Band gaps for a set of crystals of space group I-42m

For 8 crystals of space group I-42m, we collect here the band gaps as obtained from HSE03 calculations carried out in VASP 6.6.1. All calculations start from crystal structures that were first relaxed with PBEsol. Note that the mean atomic mass is determined by the composition, not by the calculations.

```
crystal,band gap (eV),mean atomic mass (u)
AlInTl2Se4,0.88,108.3
K2AlInTe4,1.85,91.3
TiAg4S4,2.05,67.5
ZnCu2SiSe4,1.39,67.1
AlIn3P4,1.92,61.9
TiCu4S4,2.21,47.8
Zr2HfTiO8,4.82,44.7
KScTi2O6,3.23,27.6
```

In terms of band gap, the table spans from AlInTl2Se4, at 0.88 eV, up to Zr2HfTiO8, at 4.82 eV. On the whole, the mean atomic mass is lower where the band gap is larger, although the trend is not strict. Not every pair follows this pattern. Although K2AlInTe4 has a larger band gap than ZnCu2SiSe4, 1.85 eV versus 1.39 eV, its mean atomic mass of 91.3 u is higher than that of ZnCu2SiSe4, which is 67.1 u. If we separate the 4 crystals that contain titanium from the rest, their mean band gap is 3.08 eV, against 1.51 eV for the others.